**Calculated maximum gap near the Fermi level and change in volume per atom of point defects in crystals that contain chlorine**

The maximum gap near the Fermi level and change in volume per atom of the 11 point defects in crystals that contain chlorine in the following table are calculated values, obtained with PBE as implemented in VASP 6.6.1.

| crystal | crystal structure | defect | max. gap near the Fermi level (eV) | change in volume (%) |
|---|---|---|---|---|
| Na6BrCl5 | Cmmm | Li-doped, cell of 24 atoms | 4.8 | −1.93 |
| CsCl | rock salt | Se-doped, cell of 32 atoms | 3.4 | 1.08 |
| Rb2CaSnCl6 | R3 | Sr-doped, cell of 30 atoms | 2.0 | 1.02 |
| AlCuNCl | P3m1 | 11.1% Zn | 1.9 | 1.89 |
| Cs2AgBiCl6 | Fm-3m | Si-doped, cell of 40 atoms | 1.6 | −2.25 |
| CdSbS2Cl | Pnma | 12.5% Se | 1.5 | 0.15 |
| Cs2Au2Br3Cl3 | Fmm2 | I-doped, cell of 30 atoms | 1.3 | 1.27 |
| CoCl2 | I-42d | Bi-doped, cell of 30 atoms | 0.7 | 4.35 |
| YBi2ClO4 | P4/mmm | Sn-doped, cell of 32 atoms | 0.6 | −0.69 |
| Rb3Mn2Cl7 | I4/mmm | 7.14% O | 0.5 | −4.16 |
| Ag2BrCl | R-3m | 12.5% Zn, −1.5% biaxial strain in the (0001) plane | 0.2 | −0.05 |

Among the entries, Bi-doped CoCl2 has the largest change in volume per atom at 4.35 %, while Rb3Mn2Cl7 with 7.14% O has the smallest, at −4.16 %. Across these entries, the change in volume per atom does not follow the maximum gap near the Fermi level in any recognizable way.